Calculated density of states near the Fermi level and mean nearest-neighbour distance for crystals that contain palladium

This table holds calculated values of the density of states near the Fermi level and mean nearest-neighbour distance for 12 crystals that contain palladium. The calculations were done in CP2K 2026.2 at the optB88-vdW level. The mean atomic mass follows from the formula and does not depend on the calculations.

| crystal | DOS within 0.2 eV of the Fermi level (states/eV per atom) | mean nearest-neighbour distance (Å) | mean atomic mass (u) |
|---|---|---|---|
| HgPdSi2 (Cmcm) | 0.44 | 2.59 | 90.8 |
| Ni2PdPtSiGe3 (Pm) | 0.35 | 2.40 | 83.1 |
| PdTe (rock salt) | 0.66 | 2.83 | 117.0 |
| VPd2 (Immm) | 0.88 | 2.70 | 87.9 |
| PdTeSe (P3m1) | 0.46 | 2.66 | 104.3 |
| SrPd2P2 (I4/mmm) | 0.39 | 2.56 | 72.5 |
| GaAuPd2Sn (P3m1) | 0.50 | 2.65 | 119.6 |
| LiPdSi2 (Cmcm) | 0.41 | 2.53 | 42.4 |
| SrPd2As2 (I4/mmm) | 0.42 | 2.75 | 90.1 |
| LuPd2Sn (Heusler) | 0.46 | 2.92 | 126.6 |
| PdIrGe2 (Pmc2_1) | 0.19 | 2.50 | 111.0 |
| CaCdPd2 (Heusler) | 0.44 | 2.93 | 91.3 |

CaCdPd2 has the largest mean nearest-neighbour distance of the table, 2.93 Å. At the other end is Ni2PdPtSiGe3, with 2.40 Å. Crystals with a higher density of states near the Fermi level mostly have a larger mean nearest-neighbour distance as well, although this is a tendency rather than a strict rule. An exception appears with VPd2 and CaCdPd2. The mean nearest-neighbour distance of VPd2 is smaller (2.70 Å, against 2.93 Å for CaCdPd2), even though VPd2 has the higher density of states near the Fermi level (0.88 states/eV per atom, against 0.44 states/eV per atom).